The values of minimum optical phonon frequency and formation energy in this table are calculated, not measured. They come from PET-MAD-S 1.6 runs in UPET 0.3.1 for 16 crystals that contain antimony. Unlike the other columns, the mean atomic mass follows directly from the formula.

<table>
<tr><th>crystal</th><th>structure</th><th>min. optical phonon at Γ (cm⁻¹)</th><th>formation energy (eV/atom)</th><th>mean atomic mass (u)</th></tr>
<tr><td>KSbSe2</td><td>P2/c</td><td>24.04</td><td>−0.830</td><td>80</td></tr>
<tr><td>AlGa5InSb7</td><td>R3m</td><td>24.61</td><td>−0.231</td><td>96</td></tr>
<tr><td>AlGa4Sb3As2</td><td>R3m</td><td>37.33</td><td>−0.298</td><td>82</td></tr>
<tr><td>In2SbP</td><td>P4/mmm</td><td>−59.79</td><td>0.020</td><td>96</td></tr>
<tr><td>Ge4Sb2IBr</td><td>Cm</td><td>44.17</td><td>0.060</td><td>93</td></tr>
<tr><td>In2SbP</td><td>Pmn2_1</td><td>42.55</td><td>−0.270</td><td>96</td></tr>
<tr><td>AlIn2SbP2</td><td>Imm2</td><td>54.90</td><td>−0.339</td><td>73</td></tr>
<tr><td>SrHfSb6</td><td>Cm</td><td>24.05</td><td>−0.238</td><td>125</td></tr>
<tr><td>AlGa3In2Sb6</td><td>P3m1</td><td>25.07</td><td>−0.213</td><td>100</td></tr>
<tr><td>K3Sb</td><td>Fm-3m</td><td>61.42</td><td>−0.560</td><td>60</td></tr>
<tr><td>GaGeSbS4</td><td>I-4m2</td><td>−168.05</td><td>−0.252</td><td>56</td></tr>
<tr><td>GaBSbP</td><td>P3m1</td><td>84.41</td><td>−0.106</td><td>58</td></tr>
<tr><td>Al4Ga4SbN7</td><td>Pm</td><td>20.54</td><td>−0.840</td><td>38</td></tr>
<tr><td>Al6SbN5</td><td>P3m1</td><td>38.26</td><td>−1.261</td><td>29</td></tr>
<tr><td>InBSbN</td><td>R3m</td><td>82.36</td><td>0.006</td><td>65</td></tr>
<tr><td>RuSb4</td><td>P2_1/c</td><td>70.66</td><td>−0.055</td><td>118</td></tr>
</table>

GaBSbP has the highest minimum optical phonon frequency in the table, at 84.41 cm⁻¹. GaGeSbS4 has the lowest, at −168.05 cm⁻¹. The minimum optical phonon frequency and the formation energy show no clear relation in this table. KSbSe2 and SrHfSb6 are close in minimum optical phonon frequency: 24.04 cm⁻¹ and 24.05 cm⁻¹. In formation energy they are far apart: −0.830 eV/atom and −0.238 eV/atom.

Negative values in this table stand for imaginary phonon frequencies. An imaginary frequency means that the structure is not stable in this form. Calculations of this kind do not show whether all of these crystals can be made. Some exist only on paper.